Table below has 19 films that contain zinc. Columns: ionisation energy, band gap and electron affinity. All values calculated with SCAN in VASP. Relaxation was done separately, with PBEsol.

```
crystal,crystal structure,film,ionisation energy (eV),band gap (eV),electron affinity (eV)
Na2Zn2S3(010),P2_1/c,10.6 Å,5.209,2.9,2.32
Zn2Te3O8(001),C2/c,17.3 Å,6.127,3.6,2.48
Na2ZnGeO4(110),C222_1,10.9 Å,5.761,3.2,2.58
Zn5Te2S3(110),–,"10 Å, Te at the surface",4.711,1.5,3.20
MgZn2Te3(11-20),P3m1,8.7 Å,5.623,2.4,3.20
ZnS(110),–,"10 Å, S at the surface",6.304,3.0,3.35
ZnBeO2(110),I-42d,9.0 Å,6.630,3.2,3.39
MgZnO2(100),Pmn2_1,9.8 Å,5.975,2.6,3.42
Zn2Cd2TeS3(11-20),–,"8 Å, Te at the surface",6.078,2.6,3.48
Zn2TeSe(11-20),P3m1,10.3 Å,5.557,2.1,3.50
ZnSe(110),zinc blende,10.0 Å,5.922,2.3,3.63
ZnTe(110),zinc blende,6.4 Å,5.349,1.7,3.66
Zn4CdSe5(11-20),R3m,6.1 Å,5.910,2.2,3.69
ZnCd2SeS2(010),Imm2,6.1 Å,5.729,2.0,3.71
Mg2ZnO3(10-10),P-3m1,10.4 Å,4.041,0.3,3.72
CdZnS2(11-20),–,"8 Å, S at the surface",6.406,2.6,3.79
Zn2Cd3Se2S3(11-20),R3m,6.1 Å,6.039,2.2,3.84
Mg4ZnO5(100),C2/m,8.6 Å,4.470,0.4,4.10
Zn3Hg2SeS4(010),Imm2,7.9 Å,5.496,1.2,4.31
```

Zn3Hg2SeS4(010) has the largest electron affinity in the table, 4.31 eV. Na2Zn2S3(010) has the smallest, 2.32 eV. As electron affinity goes up, band gap mostly goes down. A few rows do not fit.

Not all pairs follow. For CdZnS2(11-20), electron affinity is 3.79 eV and band gap is 2.6 eV. For Zn5Te2S3(110), electron affinity is 3.20 eV and band gap is 1.5 eV. So the larger electron affinity comes with the larger band gap here. The 6 crystals that contain selenium average 3.78 eV in electron affinity. The others average 3.28 eV. Mg2ZnO3(10-10) and CdZnS2(11-20) barely differ in electron affinity (3.72 eV, 3.79 eV). In band gap they are well apart (0.3 eV, 2.6 eV).